With PET-OMat-S in UPET 0.3.1, we calculate the transverse speed of sound and formation energy of 14 crystals of space group Cm and list them below.

```
crystal         transverse speed of sound (km/s)  formation energy (eV/atom)
Si9Ge                                      4.745                      0.0051
AlB3As2P2                                  4.641                     -0.0920
Al2GaAsP2                                  3.650                     -0.5027
TaNb5As3P3                                 3.522                     -0.8058
Al5GaAs4P2                                 3.466                     -0.4961
Si4Ge3SnPbC3                               2.498                      0.4593
Co3SiSn3                                   2.279                     -0.1104
AlGa2Cd3As3Se3                             2.233                     -0.4718
Cd12Te2Se9S                                1.680                     -0.5924
Cd5Te2Se2S                                 1.679                     -0.5492
ZnInAgTe3                                  1.605                     -0.3465
Mn2TeS                                     1.604                     -0.2679
Ag4TeSe3S2                                 1.584                     -0.0114
Zn2Pb3Se2S3                                1.400                     -0.5525
```

The formation energy is highest for Si4Ge3SnPbC3 and lowest for TaNb5As3P3: 0.4593 eV/atom against -0.8058 eV/atom. Across the table, the transverse speed of sound and the formation energy vary without a clear pattern between them. The mean formation energy comes to 0.1180 eV/atom for the 3 crystals that contain silicon, against -0.4262 eV/atom for the rest.